The table below lists the densities of states near the Fermi level of 11 crystals of two elements, calculated with optB88-vdW in CP2K. The geometries are taken from an earlier relaxation carried out with PBE. The mean atomic mass needs no calculation of this kind, since it is fixed by the formula of each crystal.

| crystal | structure | mean atomic mass (u) | DOS within 0.2 eV of the Fermi level (states/eV per atom) |
|---|---|---|---|
| CaSi | Cmcm | 34.1 | 0.43 |
| MoSi2 | I4/mmm | 50.7 | 0.08 |
| AlGa2 | I4/mmm | 55.5 | 0.38 |
| Ge3C | P6_3mc | 57.5 | 0.17 |
| NbNi3 | I4/mmm | 67.2 | 0.44 |
| Cu3Se2 | P-42_1m | 69.7 | 0.85 |
| TaNi3 | Pmmn | 89.3 | 0.62 |
| PtRu2 | Immm | 132.4 | 0.82 |
| Ta3Ga2 | P4/mbm | 136.5 | 0.34 |
| Ta3Ge | Pm-3n | 153.9 | 1.12 |
| SrIr2 | cubic Laves | 157.4 | 1.04 |

- Crystals with a higher density of states near the Fermi level tend to have a higher mean atomic mass as well, though the trend is not strict.
- Compare CaSi with Ge3C. The former has the higher density of states near the Fermi level, 0.43 states/eV per atom against 0.17 states/eV per atom, but its mean atomic mass is lower, 34.1 u against 57.5 u.
- No crystal here exceeds Ta3Ge in density of states near the Fermi level, and none falls below MoSi2, whose value of 0.08 states/eV per atom compares with 1.12 states/eV per atom for Ta3Ge.